Computed distance to the site's neighbours and change in volume per atom of selenium-doped crystals

This table holds distance to the site's neighbours and change in volume per atom of 17 selenium-doped crystals. None of it is measured. I calculated everything with PET-OMat-S in UPET 0.3.1.

| crystal | crystal structure | defect | mean distance to neighbours (Å) | change in volume (%) |
|---|---|---|---|---|
| Ga3SbAs2 | P3m1 | Se-doped, cell of 24 atoms | 2.6159 | -0.86 |
| YVO4 | I4_1/a | Se-doped, cell of 24 atoms | 2.3495 | 5.94 |
| Na2Te | Pnma | Se-doped, cell of 24 atoms | 3.1825 | -2.13 |
| ZnSnO3 | R-3 | Se-doped, cell of 40 atoms | 2.5005 | 2.14 |
| Si2GeN4 | I-42d | Se-doped, cell of 28 atoms | 2.2425 | 5.65 |
| CdAg2SiS4 | Pmn2_1 | Se-doped, cell of 32 atoms | 2.2922 | 0.94 |
| CsRb3ICl3 | Pm-3m | Se-doped, cell of 32 atoms | 3.3345 | -1.06 |
| AlGa2AsP2 | P3m1 | Se-doped, cell of 24 atoms | 2.5504 | 0.37 |
| Li5AgCl6 | P-3m1 | Se-doped, cell of 48 atoms | 2.5254 | 1.93 |
| RuS2 | Pa-3 | Se-doped, cell of 24 atoms | 2.3952 | 1.24 |
| Zn2PN3 | Cmc2_1 | Se-doped, cell of 36 atoms | 2.1870 | 4.62 |
| GeO2 | P4_12_12 | Se-doped, cell of 24 atoms | 1.8724 | 0.58 |
| Ga5As4P | Imm2 | Se-doped, cell of 30 atoms | 2.5951 | 0.82 |
| AlAgS2 | I-42d | Se-doped, cell of 32 atoms | 2.5340 | 0.95 |
| Al2AsP | P3m1 | Se-doped, cell of 48 atoms | 2.5627 | 0.43 |
| GaAs | zinc blende | Se-doped, cell of 32 atoms | 2.6049 | 0.85 |
| GaIn3P4 | Amm2 | Se-doped, +2.25% biaxial strain in the (001) plane, cell of 32 atoms | 2.7237 | 0.84 |

Crystals with a larger distance to the site's neighbours mostly have a smaller change in volume per atom. One exception: Se-doped Li5AgCl6 has a larger distance to the site's neighbours than Se-doped GeO2, 2.5254 Å against 1.8724 Å, but its change in volume per atom is larger, 1.93 % against 0.58 %. I also find Se-doped GaIn3P4 and Se-doped AlGa2AsP2 out of line. With 2.7237 Å for Se-doped GaIn3P4 and 2.5504 Å for Se-doped AlGa2AsP2, Se-doped GaIn3P4 has the larger distance to the site's neighbours. Its change in volume per atom, 0.84 %, is still larger than that of Se-doped AlGa2AsP2, 0.37 %.